### Table of band gap and effective hole mass for crystals that contain tin

The following table covers 15 crystals that contain tin. Their band gap and effective hole mass are not measured values but results of GLLB-SC calculations that I carried out with GPAW 26.7.0. All structures had first been relaxed using rev-vdW-DF2. The column of mean atomic masses is derived from the formulas alone.

```
crystal     structure  mean atomic mass (u)  band gap (eV)  hole mass (mₑ)
GeSnSb4Te8       C2/m                121.37          0.348             0.1
GeSnBi4Te8       C2/m                146.29          0.810             0.1
PtSnSe3S           Pm                 97.13          0.413             0.3
Ge3SnSe3S          Pm                 75.70          1.174             0.3
Ge3SnTeSe3         Pm                 87.64          0.969             0.4
Sn2Pb2Se3S         Pm                115.10          1.433             0.4
ZnSnSe2           R3m                 85.51          1.268             0.5
ZnSnS2          P-6m2                 62.05          1.037             0.5
GeSnBi4S8        C2/m                 91.70          1.186             0.6
CdSnI4           C2/m                123.12          2.399             0.9
SnO            Cmc2_1                 67.35          2.565             0.9
GeSn3O4          C2/m                 61.59          2.950             1.3
SnCl2            Pnma                 63.20          4.928             1.3
PtSnS4          P-3m1                 73.67          1.229             1.4
Sn3PbO4            Cm                 78.42          2.551             1.9
```

Averaged over the 3 crystals that contain oxygen, the effective hole mass is 1.4 mₑ. For the rest of the table, the mean is 0.6 mₑ. A larger effective hole mass usually goes together with a larger band gap in this table. The tendency does not hold for PtSnS4 and SnO. The effective hole mass is 1.4 mₑ for PtSnS4 and 0.9 mₑ for SnO, so it is larger for PtSnS4, whereas the band gap of PtSnS4 (1.229 eV) is smaller than that of SnO (2.565 eV).